Values of band gap and electron affinity are given for 13 films with (110) faces. All were calculated with PBE in GPAW 26.7.0.

| crystal | crystal structure | film | band gap (eV) | electron affinity (eV) |
|---|---|---|---|---|
| Na4H3F(110) | P4/mmm | 9.6 Å | 3.44 | 0.881 |
| SiS2(110) | I-42d | 14.0 Å | 2.47 | 4.303 |
| SiGeSn2(110) | Imm2 | 4.1 Å, H-capped | 2.33 | 3.396 |
| BaS(110) | rock salt | 13.7 Å | 1.91 | 1.941 |
| LiMgAs(110) | half-Heusler | 4.4 Å | 1.61 | 2.904 |
| SiC(110) | zinc blende | 20.1 Å, H-capped | 1.54 | 3.506 |
| CaO(110) | rock salt | 5.1 Å | 1.40 | 1.861 |
| SiGe(110) | zinc blende | 15.9 Å, H-capped | 0.92 | 3.554 |
| CdSiAs2(110) | I-42d | 8.5 Å | 0.83 | 4.256 |
| InAlN2(110) | I-42d | 5.0 Å | 0.65 | 4.341 |
| GaBi(110) | zinc blende | 4.6 Å | 0.63 | 3.801 |
| InAs(110) | zinc blende | 6.6 Å | 0.54 | 4.375 |
| AlAs(110) | zinc blende | 6.1 Å | 0.34 | 5.019 |

Crystals with a larger band gap tend to have a smaller electron affinity. Against the trend, SiS2(110), although its band gap (2.47 eV) is larger than that of CaO(110) (1.40 eV), has an electron affinity of 4.303 eV, which is larger than the 1.861 eV of CaO(110).